# Ionisation energy and band gap in films with (001) faces, calculated values

Values of ionisation energy and band gap for 10 films with (001) faces. They were calculated in CP2K with LDA. Before these calculations, all structures had been relaxed with PBE.

| crystal | crystal structure | film | ionisation energy (eV) | band gap (eV) |
|---|---|---|---|---|
| Sc2AlN3(001) | Immm | 18.5 Å | 3.682 | 0.581 |
| Mg2ZnO3(001) | Immm | 9.1 Å | 4.565 | 1.121 |
| Si2Ge(001) | C2/m | 4.5 Å, H-capped | 4.892 | 1.740 |
| La2SO6(001) | C2/c | 16.1 Å | 5.131 | 4.048 |
| AgCl(001) | rock salt | 8.4 Å | 5.943 | 0.798 |
| MgTi2O5(001) | Cmcm | 10.1 Å | 6.438 | 2.043 |
| AlGaS3(001) | C2/m | 20.6 Å | 6.520 | 1.208 |
| TiO2(001) | – | 9 Å, O at the surface | 6.662 | 2.347 |
| Al2O3(001) | C2/m | 16.5 Å | 6.870 | 2.646 |
| Na2SO4(001) | Fddd | 15.6 Å | 7.134 | 4.438 |

For ionisation energy, the top value is 7.134 eV, for Na2SO4(001). The bottom value is 3.682 eV, for Sc2AlN3(001). The band gap follows the ionisation energy in most cases. A higher ionisation energy tends to mean a larger band gap. Compare AlGaS3(001) with La2SO6(001). AlGaS3(001) has the higher ionisation energy (6.520 eV against 5.131 eV), but its band gap is smaller (1.208 eV against 4.048 eV).